Longitudinal speed of sound and Debye temperature for a set of crystals that contain silicon

The longitudinal speed of sound and Debye temperature of 13 crystals that contain silicon were computed with UPET 0.3.1, using PET-OMAD-S, and are shown in the following table.

```
crystal             longitudinal speed of sound (km/s)  elastic Debye temperature (K)
Ba3Si2 (P4_32_12)                                3.315                          192.4
Cu2HgSiTeSeS2 (Cm)                               3.981                          234.9
Si5Ge3Sn4 (Cm)                                   4.508                          268.5
LuPd2Si2 (I4/mmm)                                4.586                          285.6
TaSi2Ge2C (Cm)                                   4.889                          286.2
TaNbSi2 (R-3m)                                   5.270                          329.0
Ti3NbSi2Ge2 (Pmmm)                               5.671                          364.9
HfSiC2 (P3m1)                                    5.693                          385.4
HfTa3Si8 (Amm2)                                  5.366                          386.8
Si5Sn (P2/m)                                     6.338                          420.5
HfTi3Si2Ge2 (Pm)                                 5.951                          453.3
Y2Si2O7 (C2/m)                                   7.380                          544.1
ZrCo2Si2 (I4/mmm)                                6.955                          559.1
```

In most cases, the crystals with a higher longitudinal speed of sound are also those with a higher Debye temperature. The tendency does not hold for Ti3NbSi2Ge2 and HfTa3Si8. With 5.671 km/s against 5.366 km/s, Ti3NbSi2Ge2 has the higher longitudinal speed of sound, but with 364.9 K against 386.8 K, its Debye temperature is lower. The longitudinal speed of sound ranges from 3.315 km/s for Ba3Si2 to 7.380 km/s for Y2Si2O7.